Bulk modulus and density computed for a set of crystals of space group Immm

Listed below are 8 crystals of space group Immm with their bulk modulus and density, all calculated with MACE-MPA-0+D3(BJ) using MACE.

```
crystal,bulk modulus (GPa),density (g/cm³)
Mg2SnTe3,46,5.58
Mg6SiGe2,58,2.85
Mg2SnSe3,61,4.97
YIn4N5,171,7.83
YSc2In2N5,184,6.39
YSc2N3,185,4.93
LuTaO4,192,9.08
YAl4N5,225,4.57
```

LuTaO4 has the highest density in the set, 9.08 g/cm³, while Mg6SiGe2 has the lowest density, 2.85 g/cm³. Sorting by the bulk modulus gives no clear order in the density. The 3 crystals that contain magnesium have a mean density of 4.47 g/cm³. The others have a mean density of 6.56 g/cm³.